For 10 crystals of space group Cm I computed the band gap, bulk modulus, density and volume per atom with PBE in the unnamed plane-wave code, and the results are collected in the table below. One thing to bear in mind is that PBE usually gives band gaps that are smaller than measured.

```json
[
  {"crystal": "Al3Ga2InP6", "band gap (eV)": 1.55, "bulk modulus (GPa)": 77, "density (g/cm³)": 3.32, "volume per atom (Å³)": 21.7},
  {"crystal": "W2MoN3", "band gap (eV)": 0.00, "bulk modulus (GPa)": 360, "density (g/cm³)": 13.59, "volume per atom (Å³)": 10.3},
  {"crystal": "Al6Sb3AsP2", "band gap (eV)": 0.38, "bulk modulus (GPa)": 60, "density (g/cm³)": 3.57, "volume per atom (Å³)": 25.7},
  {"crystal": "Al4SbAs2P", "band gap (eV)": 0.96, "bulk modulus (GPa)": 65, "density (g/cm³)": 3.50, "volume per atom (Å³)": 24.3},
  {"crystal": "ScAlIn4N6", "band gap (eV)": 0.72, "bulk modulus (GPa)": 133, "density (g/cm³)": 5.76, "volume per atom (Å³)": 14.8},
  {"crystal": "Al3GaIn2P6", "band gap (eV)": 1.48, "bulk modulus (GPa)": 73, "density (g/cm³)": 3.47, "volume per atom (Å³)": 22.6},
  {"crystal": "In5BN6", "band gap (eV)": 0.00, "bulk modulus (GPa)": 139, "density (g/cm³)": 6.68, "volume per atom (Å³)": 13.9},
  {"crystal": "WMoSi2Ge2", "band gap (eV)": 0.00, "bulk modulus (GPa)": 187, "density (g/cm³)": 9.18, "volume per atom (Å³)": 14.5},
  {"crystal": "Al2Ga3BP6", "band gap (eV)": 1.22, "bulk modulus (GPa)": 88, "density (g/cm³)": 3.33, "volume per atom (Å³)": 19.1},
  {"crystal": "GaInP2", "band gap (eV)": 0.82, "bulk modulus (GPa)": 67, "density (g/cm³)": 4.35, "volume per atom (Å³)": 23.5}
]
```

The 4 crystals that contain gallium have a mean band gap of 1.27 eV, against 0.34 eV for the rest. As a rough rule in this table, the band gap is smaller for crystals whose density is higher, although not every pair follows it. This does not hold for ScAlIn4N6 and Al6Sb3AsP2: the density of ScAlIn4N6 is higher (5.76 g/cm³ compared with 3.57 g/cm³), but its band gap is larger, 0.72 eV against 0.38 eV.